**Refractive indices at 589 nm with excitons for a set of crystals that contain tellurium**

Calculated refractive indices at 589 nm with excitons are tabulated for 11 crystals that contain tellurium. Calculations were done with HSE06+BSE in VASP 6.6.1. Relaxation of the structures was done earlier, with r2SCAN, a different method. No calculation was needed for the mean atomic mass, which follows directly from the formula.

| crystal | structure | refractive index at 589 nm, with excitons | mean atomic mass (u) |
|---|---|---|---|
| TeSeO4 | Ima2 | 2.32 | 45.09 |
| TeO2 | P2_12_12_1 | 2.41 | 53.20 |
| Mg2TeSe | I-42d | 2.57 | 63.80 |
| LiAlTe2 | I-42d | 2.78 | 72.28 |
| MgTe | wurtzite | 2.74 | 75.95 |
| MgTe | R3m | 2.77 | 75.95 |
| MgTe | zinc blende | 2.77 | 75.95 |
| MgTe | rock salt | 3.46 | 75.95 |
| MgTe | NiAs type | 3.46 | 75.95 |
| SrMgTe2 | R-3m | 3.07 | 91.78 |
| SrCaTe2 | R-3m | 2.84 | 95.72 |

The 7 crystals that contain magnesium have a mean refractive index at 589 nm with excitons of 2.98, the others a mean of 2.59. A tendency is seen: as the mean atomic mass rises, the refractive index at 589 nm with excitons mostly rises with it. The trend is not followed by MgTe (wurtzite) and LiAlTe2. The mean atomic mass of MgTe (wurtzite) is higher (75.95 u, against 72.28 u for LiAlTe2), while the refractive index at 589 nm with excitons of MgTe (wurtzite), at 2.74, is lower than the 2.78 of LiAlTe2.